# Computed volume per atom, maximum zone-centre phonon frequency without LO shift and density for crystals that contain phosphorus

PET-OMAD-S+D3(BJ) calculations performed in UPET 0.3.1 provide the volume per atom, maximum zone-centre phonon frequency without LO shift and density of the 10 crystals that contain phosphorus collected here. Of the quantities in the table, the mean atomic mass alone is fixed by the formula and is not a calculated result.

| crystal | mean atomic mass (u) | volume per atom (Å³) | max. phonon at Γ, no LO shift (cm⁻¹) | density (g/cm³) |
|---|---|---|---|---|
| B2PN (P-6m2) | 16.7 | 13.1 | 1356.29 | 2.105 |
| Al5As2P3 (Imm2) | 37.8 | 20.8 | 446.99 | 3.011 |
| Al5GaSb2P4 (Cm) | 47.7 | 22.3 | 440.64 | 3.556 |
| AlGa3P4 (R3m) | 45.0 | 19.7 | 453.38 | 3.803 |
| Mg3BiAs2P (P-6m2) | 66.1 | 28.2 | 424.07 | 3.897 |
| AlInAsP (R3m) | 61.9 | 23.4 | 394.68 | 4.397 |
| AlGa2As2P (I-4m2) | 57.9 | 21.2 | 389.92 | 4.523 |
| GaIn2AsP2 (Imm2) | 72.7 | 23.7 | 363.77 | 5.092 |
| In3AsP2 (Imm2) | 80.2 | 25.5 | 338.64 | 5.216 |
| AlIn4Sb3P2 (R3m) | 91.3 | 28.6 | 341.71 | 5.311 |

B2PN and In3AsP2 mark the two ends of the maximum zone-centre phonon frequency without LO shift range, at 1356.29 cm⁻¹ and 338.64 cm⁻¹ respectively. A higher maximum zone-centre phonon frequency without LO shift is, for most entries, accompanied by a lower density. One exception concerns AlGa3P4 and Al5As2P3. The maximum zone-centre phonon frequency without LO shift is higher for AlGa3P4 (453.38 cm⁻¹) than for Al5As2P3 (446.99 cm⁻¹), whereas the density is higher for AlGa3P4 (3.803 g/cm³) than for Al5As2P3 (3.011 g/cm³).